Calculated ionisation energy, mean nearest-neighbour distance and minimum direct gap of films with (001) faces

The table holds calculated ionisation energy, mean nearest-neighbour distance and minimum direct gap of 13 films with (001) faces. Method: PBEsol. Program: Quantum ESPRESSO 7.5.

```
crystal       crystal structure    film  ionisation energy (eV)  mean nearest-neighbour distance (Å)  minimum direct gap (eV)
CsI(001)              rock salt  11.5 Å                   5.477                                 3.79                      3.9
KF(001)               rock salt  16.0 Å                   6.056                                 2.63                      5.3
RuTe2(001)                 Pa-3   9.6 Å                   4.840                                 2.57                      0.4
Sc2InN3(001)               Immm   9.6 Å                   3.803                                 2.14                      0.7
ZnO(001)              rock salt  12.8 Å                   5.181                                 2.12                      2.3
ZrO2(001)              P4_2/mnm   4.8 Å                   4.696                                 2.00                      2.6
HfO2(001)                rutile   6.4 Å                   6.533                                 1.95                      4.3
MoPbO4(001)              I4_1/a   6.0 Å                   7.086                                 1.89                      3.2
AgReO4(001)              I4_1/a   8.5 Å                   7.120                                 1.86                      2.0
TiO2(001)                  Pnma   4.5 Å                   6.433                                 1.85                      2.2
Al2O3(001)                 C2/m  16.4 Å                   6.627                                 1.78                      2.8
BeO(001)               P4_2/mnm  13.4 Å                   7.046                                 1.59                      5.5
SiO2(001)              P4_32_12   5.3 Å                   7.604                                 1.57                      3.4
```

The ionisation energy is highest for SiO2(001) (7.604 eV) and lowest for Sc2InN3(001) (3.803 eV). A higher ionisation energy mostly goes with a smaller mean nearest-neighbour distance. Compare KF(001) and ZrO2(001). For KF(001), the ionisation energy is 6.056 eV, for ZrO2(001) it is 4.696 eV. So the ionisation energy of KF(001) is higher. But the mean nearest-neighbour distance of KF(001), 2.63 Å, is larger than that of ZrO2(001), 2.00 Å. CsI(001) and Sc2InN3(001) likewise do not follow the tendency. For CsI(001), the ionisation energy is 5.477 eV. For Sc2InN3(001), it is 3.803 eV. The mean nearest-neighbour distance is 3.79 Å for CsI(001) and 2.14 Å for Sc2InN3(001). So CsI(001) has the higher ionisation energy, but its mean nearest-neighbour distance is larger. Split the table by whether the crystals contain oxygen. The 9 that do have a mean ionisation energy of 6.481 eV. The others have a mean of 5.044 eV.